Crystals that contain osmium: computed mean nearest-neighbour distance and density

Using CP2K at the PBEsol level, we obtain the mean nearest-neighbour distance and density of 10 crystals that contain osmium, listed in the table.

```
crystal   structure  mean nearest-neighbour distance (Å)  density (g/cm³)
HfOs2      P6_3/mmc                                 2.68            19.11
Os3Si         Fm-3m                                 2.61            18.06
OsRe2B2      P4/mbm                                 2.13            17.90
ZrOs2      P6_3/mmc                                 2.69            15.92
OsSi      CsCl type                                 2.54            14.29
OsSi          P2_13                                 2.38            13.55
Nb3Os         Pm-3n                                 2.63            11.67
Os2Bi2O7      Fd-3m                                 2.06            10.77
LuYMgOs       F-43m                                 3.00             9.59
OsP2           Pnnm                                 2.28             9.54
```

We find no clear connection between the mean nearest-neighbour distance and the density here.